The table lists the surface energy, mean nearest-neighbour distance, ionisation energy and band gap of 12 films with (010) faces, calculated with PBEsol in VASP.

| crystal | crystal structure | film | surface energy (J/m²) | mean nearest-neighbour distance (Å) | ionisation energy (eV) | band gap (eV) |
|---|---|---|---|---|---|---|
| Al5As4P(010) | Cm | 6.0 Å | 0.89 | 2.41 | 5.433 | 0.259 |
| MgCd3O4(010) | Amm2 | 12.9 Å | 0.78 | 2.06 | 5.562 | 0.551 |
| Al2Ga3Sb4As(010) | Cm | 8.6 Å | 0.59 | 2.57 | 4.748 | 0.635 |
| Sn2PbO3(010) | P2_1/m | 7.9 Å | 0.46 | 2.16 | 4.462 | 0.944 |
| Bi2Sb2Te3Se3(010) | C2/m | 4.2 Å | 0.29 | 2.69 | 4.791 | 1.303 |
| LiInSe2(010) | Pna2_1 | 12.6 Å | 0.40 | 2.52 | 6.050 | 1.833 |
| MgZn3SeS3(010) | Cm | 9.7 Å | 0.44 | 2.32 | 6.082 | 2.521 |
| Si2N2O(010) | Cmc2_1 | 5.5 Å | 2.17 | 1.64 | 6.405 | 2.619 |
| ZrHfO4(010) | P2_1/m | 5.2 Å | 1.84 | 2.01 | 5.409 | 2.997 |
| Sr2CN2Cl2(010) | C2/m | 4.2 Å | 0.39 | 2.04 | 5.264 | 3.317 |
| Li4SiGeO6(010) | Cm | 4.7 Å | 0.62 | 1.74 | 5.928 | 4.054 |
| LiBeBO3(010) | P-1 | 11.9 Å | 1.34 | 1.49 | 6.105 | 4.605 |

- On the whole, the mean nearest-neighbour distance falls as the band gap rises.
- Compare LiInSe2(010) with MgCd3O4(010): the band gap is 1.833 eV against 0.551 eV, so larger for LiInSe2(010), while the mean nearest-neighbour distance of LiInSe2(010) is larger, 2.52 Å against 2.06 Å.
- Bi2Sb2Te3Se3(010) relative to Al5As4P(010) is a further case. Its band gap is larger (1.303 eV and 0.259 eV respectively), whereas its mean nearest-neighbour distance is larger (2.69 Å and 2.41 Å respectively).
- The band gap of LiBeBO3(010) is the largest in the table, at 4.605 eV, and that of Al5As4P(010) the smallest, at 0.259 eV.
- Averaged over the 3 crystals that contain lithium, the band gap is 3.497 eV. The remaining crystals average 1.683 eV.